Films with (110) faces: surface energy and mean nearest-neighbour distance

The surface energy and mean nearest-neighbour distance shown here for 11 films with (110) faces were not measured but calculated, with PET-OMat-S as implemented in UPET.

```
crystal        crystal structure    film  surface energy (J/m²)  mean nearest-neighbour distance (Å)
CdSe(110)            zinc blende  13.1 Å                   0.26                                2.645
Sr2InPO6(110)              Fm-3m   5.4 Å                   0.37                                1.815
Ca(110)                      fcc   5.9 Å                   0.47                                3.820
ZrTiS2(110)                 P4mm   7.4 Å                   0.50                                2.458
Li2GaAu(110)               F-43m   4.4 Å                   0.65                                2.634
LuYMgAl(110)               F-43m  10.2 Å                   1.00                                3.100
Th(110)                      fcc   8.8 Å                   1.13                                3.433
MnZnPd2(110)                Pmmm   4.5 Å                   1.16                                2.638
RuSi(110)              CsCl type  12.4 Å                   1.53                                2.490
GdN(110)               rock salt   5.2 Å                   1.94                                2.387
TaW3(110)                  Fm-3m   4.5 Å                   2.90                                2.604
```

- Of the crystals in the table, Ca(110) had the largest mean nearest-neighbour distance, at 3.820 Å, and Sr2InPO6(110) the smallest, at 1.815 Å.
- Within this set of crystals, the mean nearest-neighbour distance and the surface energy showed no clear connection.
- Although the mean nearest-neighbour distance of MnZnPd2(110), 2.638 Å, was close to that of TaW3(110), 2.604 Å, their surface energy differed markedly, at 1.16 J/m² and 2.90 J/m².